### Table of density and mean nearest-neighbour distance for crystals that contain tin

Using VASP and LDA, we calculated the density and mean nearest-neighbour distance for 19 crystals that contain tin, and the table shows the results. One property here is not a result of the calculations at all: the mean atomic mass follows from the formula alone.

| crystal | structure | mean atomic mass (u) | density (g/cm³) | mean nearest-neighbour distance (Å) |
|---|---|---|---|---|
| Si7GeSnC7 | P3m1 | 29.50 | 4.13 | 1.92 |
| Si7Sn | Pm | 39.41 | 3.07 | 2.36 |
| Si5Sn | P2_1/m | 43.19 | 3.28 | 2.37 |
| Si6GeSn | P-42m | 44.98 | 3.44 | 2.39 |
| SnH5CI3N2 | Amm2 | 45.37 | 3.87 | 1.68 |
| Si4Ge4SnC | R3m | 53.36 | 4.47 | 2.26 |
| ZnSnO2 | P4mm | 54.02 | 5.59 | 2.03 |
| WSnO5 | I4mm | 54.65 | 4.94 | 1.85 |
| Cu2SnS3 | Cc | 57.00 | 4.97 | 2.27 |
| Sr2SnPbO6 | P4/mmm | 59.71 | 7.14 | 2.20 |
| TiSnSe2S2 | P2/m | 64.77 | 5.09 | 2.50 |
| Ba2SnO4 | I4/mmm | 65.34 | 6.77 | 2.22 |
| SnC | R-3m | 65.36 | 6.75 | 1.86 |
| Sn3Se2S4 | P-1 | 71.37 | 5.19 | 2.59 |
| NiCu2Sn | Pm | 76.12 | 9.82 | 2.55 |
| Ni5AgSn2 | Pm | 79.84 | 10.25 | 2.56 |
| Ge3Sn | R3m | 84.15 | 5.50 | 2.50 |
| Ni3Ag3Sn2 | Pmm2 | 92.14 | 10.35 | 2.68 |
| InNiSn | I4/mmm | 97.41 | 8.74 | 2.66 |

- Of all the crystals here, Ni3Ag3Sn2 has the highest density (10.35 g/cm³) and Si7Sn the lowest (3.07 g/cm³).
- A higher mean atomic mass mostly comes with a higher density.
- Sn3Se2S4 and Sr2SnPbO6 go against this trend. Sn3Se2S4 has the higher mean atomic mass (71.37 u against 59.71 u), yet its density is lower, at 5.19 g/cm³ against 7.14 g/cm³.
- Despite its heavier atoms, Sn3Se2S4 falls behind Sr2SnPbO6 in density. Each of its atoms occupies 22.8 Å³, against 13.9 Å³ in Sr2SnPbO6, and since density is mean atomic mass divided by volume per atom, this is the whole story.
- Among the 4 crystals that contain nickel, the mean density is 9.79 g/cm³. The remaining crystals average 4.95 g/cm³.

Calculated with LDA, crystals usually end up a bit smaller than measured, and so a bit denser.